In VASP, we ran r2SCAN calculations on 14 crystals of space group Pnma. The table holds the resulting maximum atomic spin moment and band gap on the k-point mesh. The crystal structures were relaxed beforehand with PBE+U, a different method from the one used for these calculations. Zero stands for any gap under 0.1 eV. You do not need a calculation for the mean atomic mass: it is determined by the formula alone.

| crystal | mean atomic mass (u) | max. spin moment of an atom (μB) | gap on the k-point mesh (eV) |
|---|---|---|---|
| LuNiO3 | 56 | 1.0 | 0.00 |
| YNiO3 | 39 | 1.0 | 0.00 |
| VSO5 | 23 | 1.1 | 0.97 |
| NiSeO3 | 37 | 1.7 | 2.51 |
| NaNiPO4 | 25 | 1.7 | 2.70 |
| VCoGeO4 | 35 | 2.6 | 0.15 |
| CoSO4 | 26 | 2.7 | 1.83 |
| RbCrTl2O3 | 85 | 2.8 | 0.00 |
| CrIn2O3 | 55 | 2.9 | 0.00 |
| VCrPbO4 | 53 | 3.0 | 0.34 |
| Rb2Fe2O3 | 47 | 3.5 | 1.84 |
| LaMnO3 | 48 | 3.8 | 0.00 |
| NaTiFeO4 | 27 | 4.1 | 1.38 |
| MnTlGeO4 | 57 | 4.5 | 0.00 |

In most cases, the crystals whose band gap on the k-point mesh is larger are those whose mean atomic mass is lower. NiSeO3 and VSO5 go against this tendency. The band gap on the k-point mesh is 2.51 eV for NiSeO3 and 0.97 eV for VSO5, so it is larger for NiSeO3, but the mean atomic mass of NiSeO3 is higher: 37 u compared with 23 u.